For 10 point defects in crystals that contain barium, we calculated the outward shift of the neighbours, maximum shift of a host atom and defect formation energy with SevenNet-0, running SevenNet. Here is what came out.

| crystal | crystal structure | defect | mean outward shift of neighbours (Å) | max. shift of a host atom (Å) | defect formation energy (eV) |
|---|---|---|---|---|---|
| Ba2ZrHfO6 | P4/mmm | O vacancy (next to 1 Hf and 1 Zr), cell of 29 atoms | 0.1 | 0.103 | 6.77 |
| Ba2Zr2N3F3 | P-4m2 | F vacancy (4-fold site), cell of 29 atoms | 0.0 | 0.221 | 5.55 |
| Ba3Ti2TaO9 | P4/mmm | Ba vacancy (site 1 of 2), cell of 29 atoms | 0.0 | 0.201 | 3.46 |
| Ba3CaH8 | Pm-3m | Ca-on-Ba antisite, cell of 48 atoms | -0.2 | 0.229 | 0.18 |
| Ba3HfPb2O9 | P4/mmm | O vacancy (site 4 of 4), cell of 29 atoms | 0.2 | 0.493 | 2.85 |
| Ba2SrTi3O9 | P4mm | O vacancy (site 2 of 6), cell of 29 atoms | 0.4 | 0.381 | 4.84 |
| Ba2TiNbO6 | P4/mmm | O vacancy (next to 2 Nb), cell of 29 atoms | 0.0 | 0.074 | 5.72 |
| BaSrTi2O6 | P4mm | Ti vacancy (5-fold site), cell of 29 atoms | 0.1 | 0.254 | 13.73 |
| BaAl2Se2S2 | Cccm | Se vacancy, cell of 41 atoms | 0.3 | 0.274 | 2.93 |
| Ba2As2Se5 | P2_1 | As vacancy (site 4 of 4), cell of 35 atoms | 0.2 | 0.924 | 0.75 |

As a rough rule here, the larger the outward shift of the neighbours, the larger the maximum shift of a host atom. The trend does not hold for the O vacancy in Ba2ZrHfO6 compared with the Ca-on-Ba antisite in Ba3CaH8. With 0.1 Å against -0.2 Å, the O vacancy in Ba2ZrHfO6 has the larger outward shift of the neighbours, but its maximum shift of a host atom of 0.103 Å is smaller than that of the Ca-on-Ba antisite in Ba3CaH8, which is 0.229 Å. The maximum shift of a host atom is largest for the As vacancy in Ba2As2Se5 and smallest for the O vacancy in Ba2TiNbO6, with values of 0.924 Å and 0.074 Å.